For 18 films with (11-20) faces, the band gap, mean nearest-neighbour distance and surface energy were calculated with r2SCAN in the unnamed code, and the results are collected in the table.

```
crystal            crystal structure    film  band gap (eV)  mean nearest-neighbour distance (Å)  surface energy (J/m²)
Si5C3(11-20)                    P3m1   4.8 Å           0.00                               1.8175                   1.60
LiNbO2(11-20)               P6_3/mmc   7.2 Å           0.55                               1.9830                   2.41
Mg2Zn2SeS3(11-20)               P3m1   7.9 Å           3.17                               2.3354                   0.53
Zn3Hg2SeS4(11-20)                R3m   7.9 Å           1.74                               2.3568                   0.30
CuAu(11-20)                  WC type   7.1 Å           0.00                               2.5540                   1.15
WMoN2(11-20)                    P3m1   4.4 Å           0.00                               1.9633                   1.41
NaSnP(11-20)                  P6_3mc   7.9 Å           1.20                               2.6433                   0.62
HgGeS(11-20)                    P3m1   7.1 Å           1.36                               2.4972                   0.22
MgSc2N(11-20)               P6_3/mmc   8.0 Å           0.00                               2.3629                   1.38
GaAlN2(11-20)                    R3m   4.7 Å           1.75                               1.8299                   2.35
CaSnO3(11-20)                    R-3   8.3 Å           2.69                               2.0746                   1.33
SrPt2Si(11-20)                P6_222   4.1 Å           0.00                               2.4447                   1.24
Cd2PCl(11-20)                    R3m   6.5 Å           1.70                               2.4651                   0.29
NaCrSe2(11-20)                  R-3m   5.6 Å           0.00                               2.5871                   0.81
TaMoCN(11-20)                  P-6m2   5.4 Å           0.00                               2.0975                   1.12
NaMoO2(11-20)                   R-3m   4.2 Å           0.00                               2.1066                   1.42
ScTe(11-20)                NiAs type  10.1 Å           0.00                               2.8698                   0.76
NbN(11-20)                 NiAs type   4.5 Å           0.00                               2.0344                   2.78
```

The highest surface energy in the table belongs to NbN(11-20) (2.78 J/m²), the lowest to HgGeS(11-20) (0.22 J/m²). Crystals with a higher surface energy tend to have a smaller mean nearest-neighbour distance. CuAu(11-20) and Mg2Zn2SeS3(11-20) go against this tendency. The surface energy of CuAu(11-20) is higher (1.15 J/m² against 0.53 J/m²), while its mean nearest-neighbour distance is larger: 2.5540 Å against 2.3354 Å. MgSc2N(11-20) is another exception: it has the higher surface energy (1.38 J/m² against 1.12 J/m² for TaMoCN(11-20)), yet its mean nearest-neighbour distance is larger, at 2.3629 Å compared with 2.0975 Å. The 3 crystals that contain sulfur have a mean surface energy of 0.35 J/m², compared with 1.38 J/m² for the others.